**Computed net spin moments per atom for a set of crystals that contain chromium**

For 12 crystals that contain chromium, we report the net spin moments per atom as obtained from calculations with r2SCAN, run in GPAW. The mean atomic mass is included for reference and comes from the formula, not from the calculations.

```
crystal	net moment per atom (μB)	mean atomic mass (u)
Cr5Te8 (C2/m)	1.111	99
NaCrSe2 (R-3m)	0.750	58
VCrF6 (R-3)	0.625	27
YCrO3 (Pnma)	0.600	38
Na2CrNiF7 (Imma)	0.455	26
LaCrTeO6 (P-31c)	0.333	46
Sr2CrO4 (I4/mmm)	0.286	42
Ti4CrN5 (I4/m)	0.239	31
Sr2TiCrO6 (Fm-3m)	0.200	37
SrCrO2 (P4/mmm)	0.000	43
ZrHfCrN3 (P3m1)	0.000	61
ScCr2CuS4 (P4/mmm)	0.000	43
```

No clear trend connects the net spin moment per atom with the mean atomic mass here. The mean net spin moment per atom is 0.162 μB among the 3 crystals that contain strontium and 0.457 μB among the rest.